Worked example: density and mean nearest-neighbour distance of crystals that contain hafnium

Using r2SCAN as implemented in VASP 6.6.1, the density and mean nearest-neighbour distance were calculated for 15 crystals that contain hafnium. The results are shown below.

| crystal | density (g/cm³) | mean nearest-neighbour distance (Å) |
|---|---|---|
| HfGe2N4 (Pm) | 6.55 | 1.867 |
| HfTiO4 (P4/nbm) | 7.78 | 1.920 |
| HfRu5N6 (P-6m2) | 7.88 | 1.971 |
| HfWN2 (P3m1) | 12.34 | 2.007 |
| HfTaGeO6 (Imm2) | 9.53 | 2.097 |
| HfTiN2 (C2/m) | 9.92 | 2.152 |
| Hf3TiN4 (P2_1/m) | 11.97 | 2.190 |
| HfTaWN3 (P3m1) | 15.06 | 2.195 |
| Hf4Nb2CN5 (P-3m1) | 11.96 | 2.224 |
| Zr4Hf3N7 (C2/m) | 10.02 | 2.248 |
| Hf8C5 (R-3m) | 12.53 | 2.267 |
| Hf3C2 (P4/mbm) | 13.75 | 2.356 |
| HfTi7S8 (P-6m2) | 5.27 | 2.485 |
| Zr2HfTiSi4 (Pm) | 6.45 | 2.557 |
| HfSnSe4 (Imma) | 6.34 | 2.687 |

In this table, the density and the mean nearest-neighbour distance show no clear relation. The density is 6.55 g/cm³ for HfGe2N4 and 6.45 g/cm³ for Zr2HfTiSi4, nearly the same. The mean nearest-neighbour distance, however, is 1.867 Å for the first and 2.557 Å for the second. The mean nearest-neighbour distance ranges from 1.867 Å for HfGe2N4 up to 2.687 Å for HfSnSe4.